Crystals that contain indium, calculated bulk modulus, linear thermal expansion coefficient at 300 K and minimum optical phonon frequency

Listed are 8 crystals that contain indium with their bulk modulus, linear thermal expansion coefficient at 300 K and minimum optical phonon frequency, as calculated with PET-OMAD-S in UPET 0.3.1.

```
crystal   structure  bulk modulus (GPa)  linear thermal expansion at 300 K (×10⁻⁶/K)  min. optical phonon at Γ (cm⁻¹)
In4AsP3         R3m                62.3                                          4.6                             39.0
YInPd2      Heusler               111.1                                         16.2                             78.3
Sc3In    Cu3Au type                58.6                                         21.2                            144.8
YInCu2      Heusler                90.4                                         17.4                            107.8
InAuO2     P6_3/mmc               132.2                                          5.5                             41.0
HfInPd2     Heusler               150.5                                         13.3                             91.4
In2S3          R-3c                77.1                                          9.9                             59.7
LuIn3    Cu3Au type                62.8                                         15.5                             83.1
```

Sc3In has the largest linear thermal expansion coefficient at 300 K in the table, 21.2 ×10⁻⁶/K. The smallest linear thermal expansion coefficient at 300 K, 4.6 ×10⁻⁶/K, belongs to In4AsP3. The linear thermal expansion coefficient at 300 K and the minimum optical phonon frequency largely follow each other: a larger linear thermal expansion coefficient at 300 K usually comes with a higher minimum optical phonon frequency. One exception is YInPd2 compared with HfInPd2: its linear thermal expansion coefficient at 300 K is larger (16.2 ×10⁻⁶/K against 13.3 ×10⁻⁶/K), but its minimum optical phonon frequency is lower (78.3 cm⁻¹ against 91.4 cm⁻¹).